# Results for crystals of two elements: Young's modulus and elastic constant C44

The Young's modulus and elastic constant C44 of 9 crystals of two elements were computed with SIESTA, using vdW-DF-cx, and are shown in the following table. The mean atomic mass is given by the formula of each crystal and was not computed.

```json
[
  {"crystal": "MgCl2", "structure": "CdI2 type", "mean atomic mass (u)": 32, "Young's modulus (GPa)": 32, "C44 (GPa)": 6},
  {"crystal": "MgI2", "structure": "CdI2 type", "mean atomic mass (u)": 93, "Young's modulus (GPa)": 29, "C44 (GPa)": 8},
  {"crystal": "CdTe", "structure": "zinc blende", "mean atomic mass (u)": 120, "Young's modulus (GPa)": 33, "C44 (GPa)": 17},
  {"crystal": "ScGa3", "structure": "Cu3Au type", "mean atomic mass (u)": 64, "Young's modulus (GPa)": 109, "C44 (GPa)": 41},
  {"crystal": "CaAl2", "structure": "P6/mmm", "mean atomic mass (u)": 31, "Young's modulus (GPa)": 99, "C44 (GPa)": 48},
  {"crystal": "Rh2P", "structure": "antifluorite", "mean atomic mass (u)": 79, "Young's modulus (GPa)": 238, "C44 (GPa)": 52},
  {"crystal": "Cd6Mo", "structure": "Fm-3m", "mean atomic mass (u)": 110, "Young's modulus (GPa)": 103, "C44 (GPa)": 58},
  {"crystal": "ScAl3", "structure": "Cu3Au type", "mean atomic mass (u)": 31, "Young's modulus (GPa)": 168, "C44 (GPa)": 73},
  {"crystal": "Sn3N4", "structure": "Fd-3m", "mean atomic mass (u)": 59, "Young's modulus (GPa)": 225, "C44 (GPa)": 121}
]
```

On the whole, a higher Young's modulus goes together with a higher elastic constant C44 in this table. The tendency does not hold for Rh2P and ScAl3. With 238 GPa against 168 GPa, Rh2P has the higher Young's modulus, but with 52 GPa against 73 GPa, its elastic constant C44 is lower. No crystal in the table exceeds the Young's modulus of Rh2P, which is 238 GPa, and none falls below that of MgI2, which is 29 GPa.